The table lists the Fermi velocity, formation energy and volume per atom of 6 crystals that contain niobium, calculated with PBEsol in VASP 6.6.1.

| crystal | mean Fermi velocity (×10⁵ m/s) | formation energy (eV/atom) | volume per atom (Å³) |
|---|---|---|---|
| NbAlSiC (R3m) | 5.86 | −0.25 | 13.09 |
| NbCoAgRu (Pmmm) | 2.78 | 0.09 | 14.08 |
| NbWMo2 (C2/m) | 7.46 | −0.07 | 15.89 |
| NbAu2 (I4/mmm) | 3.44 | −0.08 | 17.02 |
| Y2ZrNb (Pmm2) | 2.48 | 0.24 | 24.31 |
| Y2ScNb (Pmm2) | 2.36 | 0.23 | 24.76 |

A larger volume per atom tends to go with a lower Fermi velocity. One exception is NbWMo2 compared with NbAlSiC: a larger volume per atom (15.89 Å³ against 13.09 Å³), but a higher Fermi velocity (7.46 ×10⁵ m/s against 5.86 ×10⁵ m/s). At 24.76 Å³, the volume per atom of Y2ScNb is the largest in the table. At 13.09 Å³, that of NbAlSiC is the smallest.